**Computed maximum atomic spin moment, gap between filled and empty levels and maximum shift of a host atom for a set of point defects in crystals that contain arsenic**

The following table contains calculated maximum atomic spin moment, gap between filled and empty levels and maximum shift of a host atom for 10 point defects in crystals that contain arsenic. All calculations used r2SCAN and were run in VASP.

```
crystal,crystal structure,defect,max. spin moment of an atom (μB),gap between filled and empty levels (eV),max. shift of a host atom (Å)
K5SnAs3,P2_1/c,"As vacancy (6-fold site), cell of 35 atoms",0.10,0.33,0.4
AlGa2AsP2,P3m1,"As vacancy, cell of 23 atoms",0.13,0.00,0.3
Al2GaSb2As,Imm2,"Sb vacancy, cell of 29 atoms",0.20,0.13,0.7
BeSnAs2,I-42d,"As vacancy, cell of 31 atoms",0.13,0.03,0.5
RuAs2,Pnnm,"N interstitial, cell of 25 atoms",0.29,0.00,0.3
B12AsP,R3m,"B vacancy (site 3 of 4), cell of 55 atoms",0.16,0.58,0.3
Al5SbAs2P2,Imm2,"P vacancy (site 2 of 2), cell of 29 atoms",0.05,0.19,0.2
BiAsO4,P2_1/c,"H interstitial, cell of 25 atoms",0.23,1.25,0.5
Al3As2P,I-4m2,"Al-on-As antisite, cell of 30 atoms",0.18,0.26,0.1
Al5AsP4,Imm2,"Al vacancy (next to 1 As and 3 P), cell of 29 atoms",0.31,0.21,0.1
```

The Al vacancy in Al5AsP4 shows the largest maximum atomic spin moment of all entries, 0.31 μB. At the other end of the range lies the P vacancy in Al5SbAs2P2, with 0.05 μB. No clear relation between the maximum shift of a host atom and the maximum atomic spin moment is apparent in this table.